## Maximum zone-centre phonon frequency without LO shift, formation energy and minimum optical phonon frequency of crystals of space group P-6m2 that contain lead

The 8 crystals of space group P-6m2 that contain lead in the table below were treated with PBEsol in VASP, and their calculated maximum zone-centre phonon frequency without LO shift, formation energy and minimum optical phonon frequency are listed.

| crystal | max. phonon at Γ, no LO shift (cm⁻¹) | formation energy (eV/atom) | min. optical phonon at Γ (cm⁻¹) |
|---|---|---|---|
| SrPt2PbO6 | 619.1 | −1.12 | −68.26 |
| CaPbO2 | 461.4 | −1.92 | 92.30 |
| MgPbSeS | 346.7 | −0.87 | 37.84 |
| TaPbSe2 | 280.0 | −0.68 | 20.06 |
| BaAlPb | 276.0 | −0.34 | −60.97 |
| KPb2PCl2 | 235.3 | −0.90 | 42.39 |
| Cu3Pb | 207.2 | 0.40 | 90.57 |
| BaPtPb | 131.7 | −0.53 | 53.83 |

Crystals with a higher maximum zone-centre phonon frequency without LO shift generally have a lower formation energy. The comparison of TaPbSe2 with KPb2PCl2 runs counter to this trend. Although TaPbSe2 has the higher maximum zone-centre phonon frequency without LO shift of the two (280.0 cm⁻¹ against 235.3 cm⁻¹), its formation energy is higher (−0.68 eV/atom against −0.90 eV/atom). At 0.40 eV/atom, the formation energy of Cu3Pb is the highest in the set. The lowest value, −1.92 eV/atom, belongs to CaPbO2. Negative entries in the table denote imaginary phonon frequencies, which indicate that the structure is not stable in this form.